### Effective electron mass, effective hole mass and band gap for a set of crystals of space group P3m1

Each row gives one of 20 crystals of space group P3m1. The columns hold the effective electron mass, effective hole mass and band gap, as calculated with GLLB-SC in GPAW. PBE was used for the preceding structure relaxation.

```
crystal     electron mass (mₑ)  hole mass (mₑ)  band gap (eV)
AlGaInP3                  0.14            0.29            1.8
Al3As2P                   0.34            0.32            2.5
Zn5Hg3S8                  0.14            0.46            1.3
MgZn2Hg3S6                0.13            0.37            1.2
MgZn3Se4                  0.14            0.36            2.4
MgZn2Cd3S6                0.21            0.55            2.8
ZrSi5C6                   0.45            0.42            1.6
SiGePb2C4                 0.06            0.14            0.5
GaInN2                    0.08            0.23            0.9
Al2InP3                   0.37            0.35            2.4
HfSi7C8                   0.65            0.83            1.8
Al6SbAs5                  0.34            0.31            1.3
Al5InN6                   0.44            0.81            2.6
Mg3Se2S                   0.26            0.72            5.0
MgCd2TeSe2                0.13            0.39            1.6
ZnBeCdTe3                 0.12            0.29            1.8
Al2InSb3                  0.06            0.14            1.1
Zn3CdSe2S2                0.14            0.43            1.6
Si4SnC5                   0.38            0.59            1.7
CaZnCdS3                  0.22            0.76            2.9
```

The effective electron mass and the effective hole mass tend to rise together. Some crystals do not follow this. Al3As2P has a larger effective electron mass than Zn5Hg3S8, at 0.34 mₑ against 0.14 mₑ. Yet its effective hole mass is smaller, at 0.32 mₑ against 0.46 mₑ.